## Zinc-doped crystals: substitution energy, maximum gap near the Fermi level and distance to the site's neighbours

The table lists the substitution energy, maximum gap near the Fermi level and distance to the site's neighbours of 11 zinc-doped crystals, calculated with PBEsol in GPAW 26.7.0.

<table>
<tr><th>crystal</th><th>crystal structure</th><th>defect</th><th>substitution energy (eV)</th><th>max. gap near the Fermi level (eV)</th><th>mean distance to neighbours (Å)</th></tr>
<tr><td>Al3BAs4</td><td>Amm2</td><td>Zn-doped, cell of 32 atoms</td><td>-1.413</td><td>0.8</td><td>2.4933</td></tr>
<tr><td>Sc2CdS4</td><td>spinel</td><td>Zn-doped, cell of 28 atoms</td><td>-0.173</td><td>0.7</td><td>2.3595</td></tr>
<tr><td>Cu2O</td><td>Pn-3m</td><td>Zn-doped, cell of 24 atoms</td><td>0.112</td><td>0.3</td><td>1.9606</td></tr>
<tr><td>VCu3Se4</td><td>P-43m</td><td>Zn-doped, cell of 32 atoms</td><td>0.239</td><td>0.5</td><td>2.4230</td></tr>
<tr><td>AlGa2As3</td><td>P6_3mc</td><td>Zn-doped, cell of 36 atoms</td><td>0.729</td><td>0.6</td><td>2.4337</td></tr>
<tr><td>Al5GaSb2As4</td><td>Cm</td><td>Zn-doped, cell of 24 atoms</td><td>0.834</td><td>0.7</td><td>2.4633</td></tr>
<tr><td>GaSe</td><td>–</td><td>Zn-doped, sheet, cell of 36 atoms</td><td>0.966</td><td>1.6</td><td>2.4362</td></tr>
<tr><td>Al2AsP</td><td>R3m</td><td>Zn-doped, +4.5% biaxial strain in the (0001) plane, cell of 28 atoms</td><td>1.355</td><td>1.0</td><td>2.4655</td></tr>
<tr><td>Al3As2P</td><td>I-4m2</td><td>Zn-doped, cell of 30 atoms</td><td>1.381</td><td>1.3</td><td>2.4051</td></tr>
<tr><td>LiH</td><td>R-3m</td><td>Zn-doped, −2.4% biaxial strain in the (111) plane, cell of 32 atoms</td><td>2.577</td><td>2.4</td><td>1.8739</td></tr>
<tr><td>KGaF4</td><td>I-4m2</td><td>Zn-doped, cell of 30 atoms</td><td>3.764</td><td>4.2</td><td>1.8251</td></tr>
</table>

There is a tendency for the substitution energy to be higher when the maximum gap near the Fermi level is larger. The tendency does not hold for Zn-doped Al3BAs4 and Zn-doped VCu3Se4. Although Zn-doped Al3BAs4 has a larger maximum gap near the Fermi level (0.8 eV against 0.5 eV), its substitution energy of -1.413 eV is lower than the 0.239 eV of Zn-doped VCu3Se4.

The defects are neutral. Their energies refer to atoms exchanged with the pure elements.